Table of bulk modulus and formation energy for crystals that contain aluminium

The following table gives calculated values of bulk modulus and formation energy for 15 crystals that contain aluminium. All calculations used PBE and were run in CP2K.

| crystal | structure | bulk modulus (GPa) | formation energy (eV/atom) |
|---|---|---|---|
| AlPt | CsCl type | 185.4 | -0.9367 |
| Al2Ru | I4/mmm | 166.3 | -0.6672 |
| AlNi | CsCl type | 157.8 | -0.6474 |
| Al2Ni | I4/mmm | 123.4 | -0.3913 |
| Al2PN | P3m1 | 109.1 | -0.7098 |
| AlP | zinc blende | 81.8 | -0.6822 |
| Al3AsP2 | I-4m2 | 76.4 | -0.5970 |
| Al3As2P | P3m1 | 71.3 | -0.5378 |
| Al7Ga | P4/mmm | 70.3 | 0.0146 |
| AlGaSbP | Pmm2 | 59.1 | -0.2922 |
| Al2SbAs | P-4m2 | 56.3 | -0.3113 |
| AlInSbP | R3m | 52.4 | -0.2536 |
| AlGaSbAs | P3m1 | 51.5 | -0.2296 |
| AlGa2InSb2As2 | Cm | 49.5 | -0.2370 |
| Al2InBi3 | P3m1 | 36.2 | 0.0370 |

Reading down the bulk modulus column, the highest value is that of AlPt, 185.4 GPa, and the lowest value is that of Al2InBi3, 36.2 GPa. Crystals with a higher formation energy tend to have a lower bulk modulus.

An exception: Al7Ga has a higher formation energy than AlInSbP (0.0146 eV/atom and -0.2536 eV/atom), but the bulk modulus of Al7Ga, 70.3 GPa, is higher than that of AlInSbP, 52.4 GPa. The 3 crystals that contain indium have a mean bulk modulus of 46.0 GPa. The others have a mean of 100.7 GPa.